Calculated volume per atom and density of crystals that contain nitrogen

The following table gathers 9 crystals that contain nitrogen, together with their volume per atom and density as calculated at the PBE level in VASP. The column with the mean atomic mass is derived from the formula and does not come from the calculations.

```
crystal           volume per atom (Å³)  density (g/cm³)  mean atomic mass (u)
BaTlN (Amm2)                      31.9             6.17                118.57
BiN (Cmmm)                        23.7             7.80                111.49
TaW2N4 (Cmmm)                     11.0            13.00                 86.38
Ca2Sn2N (I4/mmm)                  22.3             4.93                 66.32
Zn2SiN (P-3m1)                    13.4             5.35                 43.21
GaN (P-3m1)                       11.7             5.94                 41.87
BeGaN (P4/nmm)                    12.3             4.18                 30.91
GaAl3N4 (P4/mmm)                   8.8             4.89                 25.84
ScAl3N4 (Pmn2_1)                  11.5             3.28                 22.74
```

The volume per atom is largest for BaTlN, at 31.9 Å³, and smallest for GaAl3N4, at 8.8 Å³. If you plot the volume per atom against the mean atomic mass, most points follow a rising trend, so a higher mean atomic mass usually means a larger volume per atom.

You can see an exception in TaW2N4 and BeGaN: TaW2N4 has the higher mean atomic mass of the two, 86.38 u compared with 30.91 u, and still its volume per atom (11.0 Å³) is smaller than that of BeGaN (12.3 Å³). A mean volume per atom of 10.9 Å³ is found for the 3 crystals that contain gallium, against 19.0 Å³ for all the others.